Crystals that contain calcium and their density and volume per atom

The table lists the density and volume per atom of 12 crystals that contain calcium, calculated with CHGNet 0.3.0 in the chgnet package. The mean atomic mass follows from the formula alone and does not come from the calculations.

| crystal | structure | mean atomic mass (u) | density (g/cm³) | volume per atom (Å³) |
|---|---|---|---|---|
| SrCaO2 | R-3m | 39.92 | 4.178 | 15.87 |
| BaSrCa2Ti4O12 | I4/mmm | 34.43 | 4.677 | 12.22 |
| CaZn2Sb2 | P-3m1 | 82.87 | 5.252 | 26.20 |
| CaCdO2 | P4/mmm | 46.12 | 5.208 | 14.71 |
| CaNbFePbO6 | F-43m | 49.20 | 6.337 | 12.89 |
| CaMnSn | P4/nmm | 71.24 | 4.722 | 25.05 |
| CaTiSeO2 | Amm2 | 39.78 | 3.915 | 16.87 |
| CaHg | CsCl type | 120.33 | 7.173 | 27.86 |
| CaTa2O6 | P4_2/mnm | 55.33 | 7.120 | 12.90 |
| BaCaTi2O6 | Imm2 | 36.91 | 4.724 | 12.98 |
| CaH2 | Pnma | 14.03 | 1.969 | 11.83 |
| CaBrCl | half-Heusler | 51.81 | 3.058 | 28.13 |

A higher mean atomic mass generally goes with a larger volume per atom, although not in every case. A departure from this pattern appears for CaTa2O6 and CaTiSeO2. The mean atomic mass is higher for CaTa2O6 (55.33 u) than for CaTiSeO2 (39.78 u), yet the volume per atom is smaller for CaTa2O6 (12.90 Å³) than for CaTiSeO2 (16.87 Å³). The 7 crystals that contain oxygen have a mean volume per atom of 14.06 Å³, compared with 23.81 Å³ for the others. Calculations of this kind do not show whether all of these crystals can be made. Some of them exist only on paper.